# Results for tantalum vacancies: maximum shift of a host atom, defect formation energy and density of states near the Fermi level

We calculated maximum shift of a host atom, defect formation energy and density of states near the Fermi level for 9 tantalum vacancies. All values come from r2SCAN calculations carried out in VASP.

| crystal | crystal structure | defect | max. shift of a host atom (Å) | defect formation energy (eV) | DOS within 0.4 eV of the Fermi level (states/eV per atom) |
|---|---|---|---|---|---|
| TaMoS4 | – | Ta vacancy, sheet, cell of 35 atoms | 0.092 | 7.580 | 0.519 |
| ZrTaC2 | R-3m | Ta vacancy, cell of 27 atoms | 0.130 | 6.352 | 0.219 |
| Ta2W | P4/mmm | Ta vacancy (next to 8 W), cell of 23 atoms | 0.041 | 5.168 | 0.981 |
| TaRu3 | Cu3Au type | Ta vacancy, cell of 31 atoms | 0.105 | 4.598 | 1.096 |
| TaC | P6_3mc | Ta vacancy (site 1 of 2), cell of 31 atoms | 0.112 | 4.117 | 0.347 |
| TaNbW2 | Pmmm | Ta vacancy, cell of 31 atoms | 0.110 | 3.723 | 0.701 |
| TaWO4 | P-42_1m | Ta vacancy, cell of 23 atoms | 0.394 | 3.405 | 0.344 |
| TaIr3 | Cu3Au type | Ta vacancy, cell of 31 atoms | 0.014 | 2.327 | 0.598 |
| ZrHfTa2O8 | Pm | Ta vacancy (site 1 of 2), cell of 23 atoms | 0.251 | 2.285 | 0.301 |

In most pairs of crystals, the one with the larger maximum shift of a host atom has the lower density of states near the Fermi level. The tendency does not hold for the Ta vacancy in TaRu3 and the Ta vacancy in TaIr3. Although the maximum shift of a host atom of the Ta vacancy in TaRu3 is larger (0.105 Å compared with 0.014 Å), its density of states near the Fermi level of 1.096 states/eV per atom is higher than the 0.598 states/eV per atom of the Ta vacancy in TaIr3. For the Ta vacancy in TaC and the Ta vacancy in TaNbW2, the maximum shift of a host atom is nearly equal (0.112 Å against 0.110 Å), whereas the density of states near the Fermi level differs markedly (0.347 states/eV per atom against 0.701 states/eV per atom). Among these crystals, the Ta vacancy in TaWO4 has the largest maximum shift of a host atom, 0.394 Å, and the Ta vacancy in TaIr3 has the smallest, 0.014 Å.

The defects are neutral, and their energies are for atoms exchanged with the pure elements.